### Calculated change in volume per atom, distance to the site's neighbours and density of states near the Fermi level for point defects in crystals that contain mercury

This table contains 8 point defects in crystals that contain mercury with their change in volume per atom, distance to the site's neighbours and density of states near the Fermi level, calculated with PBEsol in the unnamed plane-wave code.

| crystal | crystal structure | defect | change in volume (%) | mean distance to neighbours (Å) | DOS within 0.4 eV of the Fermi level (states/eV per atom) |
|---|---|---|---|---|---|
| Ac4LiHgGe2 | R-3m | 25% Ba | 1.71 | 3.39 | 0.8 |
| HgGeSb2 | R3m | Si-doped, cell of 28 atoms | −2.74 | 2.49 | 0.3 |
| HgSn2Pb3Se6 | P-1 | Sb-doped, cell of 36 atoms | −0.33 | 2.91 | 0.2 |
| CaHg | Cmmm | Ga-doped, +1% biaxial strain in the (110) plane, cell of 32 atoms | −0.28 | 3.21 | 0.6 |
| LaHg | P4/mmm | 6.25% Cd, +3% biaxial strain in the (001) plane | 0.33 | 3.56 | 1.1 |
| Ag2HgSnTe2Se2 | Fmm2 | Ga-doped, cell of 32 atoms | −1.76 | 2.54 | 0.2 |
| LiHg3 | P6_3/mmc | Cu-doped, +1.2% biaxial strain in the (0001) plane, cell of 24 atoms | −1.33 | 3.03 | 0.3 |
| InHg | R-3m | 6.25% Si, +2.4% biaxial strain in the (0001) plane | −1.13 | 2.82 | 0.4 |

Density of states near the Fermi level and distance to the site's neighbours tend to rise together across the table. One exception: density of states near the Fermi level is 0.3 states/eV per atom for Si-doped HgGeSb2 and 0.2 states/eV per atom for Sb-doped HgSn2Pb3Se6, while distance to the site's neighbours is 2.49 Å for Si-doped HgGeSb2 and 2.91 Å for Sb-doped HgSn2Pb3Se6, so the distance to the site's neighbours of Si-doped HgGeSb2 is smaller despite its higher density of states near the Fermi level.